Calculated density of states near the Fermi level and Fermi velocity of crystals that contain titanium

For 12 crystals that contain titanium, we calculated the density of states near the Fermi level and Fermi velocity with PBE, using CP2K. The results are collected in the table below. Structural relaxation was carried out separately, with PBEsol, ahead of these calculations. The mean atomic mass listed alongside is simply derived from each formula.

```
crystal   structure  DOS within 0.2 eV of the Fermi level (states/eV per atom)  mean atomic mass (u)  mean Fermi velocity (×10⁵ m/s)
TiAgRu2       I-4m2                                                        1.0                  89.5                             2.6
HfTiC           R3m                                                        0.6                  79.5                             3.3
ZrTiN2         R-3m                                                        0.4                  41.8                             6.8
TiNiIrRu       P4mm                                                        0.9                 100.0                             2.4
TiTaSi2        Pmm2                                                        0.5                  71.2                             5.0
TiH2       fluorite                                                        0.6                  16.6                             1.9
HfTiCN          R3m                                                        0.3                  63.1                             6.7
TiMo           R-3m                                                        1.2                  71.9                             4.2
TiTaC2         R-3m                                                        0.3                  63.2                             6.9
TiNiWMo       F-43m                                                        1.2                  96.6                             2.8
TiNi2W       P4/mmm                                                        0.9                  87.3                             3.0
TiIr2W       P4/mmm                                                        0.8                 154.0                             4.5
```

As a rule, though not a strict one, the Fermi velocity decreases as the density of states near the Fermi level increases. The trend does not hold for TiMo and TiH2. Although the density of states near the Fermi level of TiMo is higher (1.2 states/eV per atom versus 0.6 states/eV per atom), its Fermi velocity (4.2 ×10⁵ m/s) is higher than that of TiH2 (1.9 ×10⁵ m/s).

Averaged over the 3 crystals that contain carbon, the Fermi velocity is 5.6 ×10⁵ m/s. For the remaining crystals it is 3.7 ×10⁵ m/s. Of all the entries, TiTaC2 reaches the highest Fermi velocity (6.9 ×10⁵ m/s), while TiH2 has the lowest Fermi velocity (1.9 ×10⁵ m/s).